## Crystals that contain platinum: density of states near the Fermi level and net spin moment per atom

We calculated the density of states near the Fermi level and net spin moment per atom of 18 crystals that contain platinum. The method was WC, and the runs were done in SIESTA 5.4.2. One point on the geometry. The structures come from an earlier relaxation with PBEsol.

```
crystal             DOS within 0.2 eV of the Fermi level (states/eV per atom)  net moment per atom (μB)
Mn2PdPt (F-43m)                                                         0.988                       2.0
Mn2FePt (F-43m)                                                         1.079                       1.9
Fe2NiPt (Pmmm)                                                          0.603                       1.6
FePt (R-3m)                                                             0.767                       1.6
Fe2Ni3Pt3 (Pmmm)                                                        0.798                       1.2
MnCo3Pt2 (P4/mmm)                                                       1.132                       1.1
FeNi2Pt (Cmmm)                                                          1.029                       1.1
CoNi2Pt (Pmmm)                                                          1.188                       0.9
CoNi2Pt (Cmmm)                                                          1.360                       0.9
CoNi6Pt (R-3m)                                                          1.581                       0.7
Ni6PdPt (P4/mmm)                                                        1.564                       0.6
Ni3Pt (Cu3Au type)                                                      1.587                       0.6
CoCuPt2 (I-4m2)                                                         1.024                       0.6
Ni2Pt (CdI2 type)                                                       1.562                       0.5
Fe3Pt2Re3 (Amm2)                                                        0.849                       0.5
CoPd6Pt (R-3m)                                                          1.398                       0.4
Co3Pd2PtSi3 (Amm2)                                                      0.879                       0.2
CoPd4PtSi3 (Pm)                                                         0.457                       0.1
```

Put the density of states near the Fermi level next to the net spin moment per atom. No clear pattern shows up in this set. In the table, Mn2PdPt has the largest net spin moment per atom. That value is 2.0 μB. At the other end sits CoPd4PtSi3, with 0.1 μB.